**Calculated mean nearest-neighbour distance, surface energy and electron affinity for films with (10-11) faces that contain oxygen**

The table lists the mean nearest-neighbour distance, surface energy and electron affinity of 6 films with (10-11) faces that contain oxygen, calculated with PBEsol in GPAW.

| crystal | crystal structure | film | mean nearest-neighbour distance (Å) | surface energy (J/m²) | electron affinity (eV) |
|---|---|---|---|---|---|
| TiO2(10-11) | P3_121 | 7.8 Å | 1.81 | 0.3 | 4.48 |
| Y2TeO6(10-11) | R-3 | 14.7 Å | 1.97 | 0.8 | 3.13 |
| Lu2O3(10-11) | P-3m1 | 8.1 Å | 2.19 | 1.1 | 2.18 |
| La2O3(10-11) | P-3m1 | 8.9 Å | 2.28 | 1.2 | 1.01 |
| MgGeO3(10-11) | R-3 | 8.2 Å | 1.87 | 1.8 | 3.57 |
| AlCoO3(10-11) | R-3 | 7.9 Å | 1.82 | 2.7 | 5.74 |

Where the mean nearest-neighbour distance is larger, the electron affinity is usually smaller. The trend does not hold for AlCoO3(10-11) and TiO2(10-11). Although the mean nearest-neighbour distance of AlCoO3(10-11) is larger (1.82 Å compared with 1.81 Å), its electron affinity is larger, at 5.74 eV against 4.48 eV.